**Calculated work function and density of states near the Fermi level for films with (110) faces**

Each row is one of 8 films with (110) faces. The work function and density of states near the Fermi level come from calculations with PBE. The program was Quantum ESPRESSO. The geometries come from an earlier relaxation with PBEsol.

```
crystal	crystal structure	film	work function (eV)	DOS within 0.2 eV of the Fermi level (states/eV per atom)
Co(110)	–	9 Å, Co at the surface	4.449	1.11
Ta2RuW(110)	P4/mmm	11.2 Å	4.654	0.75
AlGaIrRu(110)	P4mm	8.5 Å	4.833	0.74
In2Fe3Rh5(110)	–	10 Å, In at the surface	4.304	0.66
HfTiN2(110)	P4/mmm	8.8 Å	2.303	0.52
Li(110)	–	10 Å, Li at the surface	3.286	0.51
ScS(110)	–	11 Å, Sc at the surface	3.016	0.48
Ta2VC3(110)	I4/mmm	8.7 Å	3.704	0.47
```

The work function ranges from 2.303 eV for HfTiN2(110) to 4.833 eV for AlGaIrRu(110). Crystals with a higher density of states near the Fermi level tend to have a larger work function as well. The rule is not strict.

HfTiN2(110) is an exception. Its density of states near the Fermi level is higher than that of Ta2VC3(110) (0.52 states/eV per atom against 0.47 states/eV per atom). Yet its work function is smaller: 2.303 eV against 3.704 eV. Co(110) and AlGaIrRu(110) also break the pattern. Co(110) has the higher density of states near the Fermi level, at 1.11 states/eV per atom against 0.74 states/eV per atom. Yet its work function is smaller: 4.449 eV against 4.833 eV.